Listed below are 6 crystals that contain nickel with their entropy at 298 K, Grüneisen parameter and formation energy, as computed with PBEsol in VASP.

| crystal | structure | entropy at 298 K (J/(K·mol of atoms)) | Grüneisen parameter at 300 K | formation energy (eV/atom) |
|---|---|---|---|---|
| ZrNi | Cmcm | 34.6 | 1.492 | -0.4753 |
| TaNiSi | half-Heusler | 29.3 | 1.616 | -0.3772 |
| Ni3PtSi8 | Pm-3m | 23.4 | 1.751 | -0.4458 |
| CdNi3C | Pm-3m | 28.8 | 1.807 | -0.0363 |
| NiS | NiAs type | 31.1 | 2.204 | -0.3851 |
| Al4NiPt3 | Im-3m | 35.7 | 3.110 | -0.8685 |

Of the crystals listed, CdNi3C has the highest formation energy (-0.0363 eV/atom) and Al4NiPt3 the lowest (-0.8685 eV/atom). The formation energy tends to fall as the entropy at 298 K rises across the table. Contrary to this tendency, the formation energy of TaNiSi (-0.3772 eV/atom) is higher than that of Ni3PtSi8 (-0.4458 eV/atom), even though the entropy at 298 K of TaNiSi (29.3 J/(K·mol of atoms)) is higher than that of Ni3PtSi8 (23.4 J/(K·mol of atoms)).